This table covers 7 crystals of space group P-6m2. Their densities of states near the Fermi level come from LDA (VWN) calculations run in FLEUR. Before these calculations, all structures had been relaxed with LDA. No calculation enters the mean atomic mass, which the formula alone fixes.

```
crystal    DOS within 0.2 eV of the Fermi level (states/eV per atom)  mean atomic mass (u)
Au2PtIr                                                        1.241                   195
NiAu2Pt                                                        0.976                   162
Au2PdPt                                                        0.551                   174
Na2Hg2TeC                                                      0.421                    98
AgAu2Pt                                                        0.342                   174
NbW2CN2                                                        0.286                    83
Na2Hg2SeC                                                      0.274                    90
```

Where the mean atomic mass is higher, the density of states near the Fermi level is usually higher too. AgAu2Pt and NiAu2Pt run against this tendency: AgAu2Pt has the higher mean atomic mass (174 u against 162 u), yet its density of states near the Fermi level is lower, 0.342 states/eV per atom against 0.976 states/eV per atom. The density of states near the Fermi level ranges from 0.274 states/eV per atom for Na2Hg2SeC to 1.241 states/eV per atom for Au2PtIr. A mean density of states near the Fermi level of 0.327 states/eV per atom holds for the 3 crystals that contain carbon. The remaining ones average 0.778 states/eV per atom.